### Computed layer spacing, ionisation energy and mean nearest-neighbour distance of sheets that contain tellurium

For 8 sheets that contain tellurium, we calculated the layer spacing, ionisation energy and mean nearest-neighbour distance with PBE+D3(BJ) in the unnamed code, and the results are collected below.

```
crystal         form  layer spacing (Å)  ionisation energy (eV)  mean nearest-neighbour distance (Å)
Sb2Te3      2 layers             10.015                    4.66                               3.0270
Sb2Te2Se    3 layers              9.808                    4.64                               2.9831
BiSbTeSe2   2 layers              9.682                    5.30                               2.9355
CdMoTeO6    2 layers              9.109                    8.04                               1.8744
InTe        3 layers              8.767                    4.89                               2.8238
Ga3Te2Se    2 layers              7.271                    5.03                               2.5204
As2Te3      4 layers              7.002                    4.70                               2.7446
Cr2SiGeTe6  4 layers              6.644                    4.85                               2.5541
```

Sb2Te3 has the largest mean nearest-neighbour distance in the table, at 3.0270 Å, while CdMoTeO6 has the smallest mean nearest-neighbour distance, at 1.8744 Å. Crystals with a larger layer spacing mostly show a larger mean nearest-neighbour distance as well, with some exceptions. One exception is CdMoTeO6 against As2Te3: CdMoTeO6 has the larger layer spacing (9.109 Å against 7.002 Å), yet its mean nearest-neighbour distance is smaller, at 1.8744 Å compared with 2.7446 Å.